**Crystals of three elements: calculated Young's modulus, longitudinal speed of sound, mean nearest-neighbour distance and Poisson's ratio**

For 7 crystals of three elements, the table lists the Young's modulus, longitudinal speed of sound, mean nearest-neighbour distance and Poisson's ratio as computed with PBE. I ran all calculations in GPAW.

```
crystal,structure,Young's modulus (GPa),longitudinal speed of sound (km/s),mean nearest-neighbour distance (Å),Poisson's ratio
Cs2PbCl6,Fm-3m,10.84,1.977,2.8475,0.29
Hg2SeS,R-3m,47.24,3.033,2.8280,0.37
Li2LaGa,Heusler,58.17,4.003,2.9929,0.26
SiGe3Sn2,Cm,86.25,4.498,2.5152,0.23
Sc3GaSi,Pm-3m,96.71,5.954,2.6891,0.23
HfNiSi,half-Heusler,220.21,5.474,2.5091,0.26
VAlFe2,Heusler,342.14,7.735,2.4763,0.24
```

Crystals with a higher Young's modulus tend to have a smaller mean nearest-neighbour distance. Compare Li2LaGa and Cs2PbCl6. The Young's modulus of Li2LaGa is higher (58.17 GPa against 10.84 GPa), but its mean nearest-neighbour distance is larger (2.9929 Å against 2.8475 Å), contrary to the tendency. Li2LaGa shows the largest mean nearest-neighbour distance in the table, 2.9929 Å, while VAlFe2 shows the smallest, 2.4763 Å.